The band gap and density of crystals that contain silver

The table below lists the band gap and density of 13 crystals that contain silver, calculated with HSE06 in the unnamed plane-wave code.

| crystal | structure | band gap (eV) | density (g/cm³) |
|---|---|---|---|
| Cu2AgSn | Amm2 | 0.00 | 9.1 |
| Al2AgAu | Pm | 0.00 | 8.7 |
| TiCu4Ag | F-43m | 0.00 | 8.4 |
| SrGa2Ag3 | P6/mmm | 0.00 | 7.1 |
| Al8NiAg7 | Pm-3m | 0.00 | 6.7 |
| Ag2AsPN4 | I-4 | 2.72 | 6.6 |
| CuAgHgSnSe4 | I-4 | 0.35 | 6.3 |
| MgAg2GeTe4 | I-42m | 0.82 | 5.3 |
| MgAg2GeSe4 | I-4 | 1.60 | 5.0 |
| ScAgS2 | P-42_1m | 1.69 | 4.6 |
| LiAl2AgTe4 | I-4 | 2.75 | 4.6 |
| LiAl2AgSe4 | I-4 | 3.12 | 4.2 |
| Ca2AlAgTe4 | I-42m | 2.43 | 4.0 |

Of the crystals in the table, Cu2AgSn has the highest density, 9.1 g/cm³, and Ca2AlAgTe4 the lowest, 4.0 g/cm³. The table suggests that the density generally runs against the band gap: crystals whose band gap is larger mostly have a density that is lower.

Ag2AsPN4 is one case that doesn't fit. Its band gap of 2.72 eV is larger than the 1.60 eV of MgAg2GeSe4. Its density of 6.6 g/cm³ is higher than the 5.0 g/cm³ of MgAg2GeSe4. Averaging over the 3 crystals that contain copper, we obtain a density of 7.9 g/cm³, whereas the rest of the table gives 5.7 g/cm³.